**Density, estimated Vickers hardness and longitudinal speed of sound of crystals of space group Imm2 that contain phosphorus**

I ran PET-OMat-S calculations in UPET 0.3.1 for 10 crystals of space group Imm2 that contain phosphorus. The table gives their density, estimated Vickers hardness and longitudinal speed of sound.

```
crystal    density (g/cm³)  estimated Vickers hardness (GPa)  longitudinal speed of sound (km/s)
Al5AsP3N              2.81                               7.4                                 7.4
Al3As2P               3.21                               6.2                                 6.3
Al2GaAsP2             3.32                               6.7                                 6.4
Al5Sb4P               3.87                               4.6                                 4.9
AlIn4P5               4.23                               5.2                                 5.1
Ga2InAs2P             4.89                               5.2                                 4.7
AlIn4As4P             4.92                               4.3                                 4.3
In3SbP2               4.96                               4.0                                 4.1
GaIn2As2P             5.02                               4.6                                 4.4
In5As3P2              5.05                               4.3                                 4.2
```

Density and longitudinal speed of sound mostly move in opposite directions. Where the density is higher, the longitudinal speed of sound is usually lower. Al2GaAsP2 is one case that doesn't fit. Its density of 3.32 g/cm³ is higher than the 3.21 g/cm³ of Al3As2P. Its longitudinal speed of sound of 6.4 km/s is higher than the 6.3 km/s of Al3As2P. Averaged over the 6 crystals that contain indium, the density is 4.84 g/cm³. For the rest it is 3.30 g/cm³. In5As3P2 has the highest density in the table, at 5.05 g/cm³. Al5AsP3N has the lowest, at 2.81 g/cm³.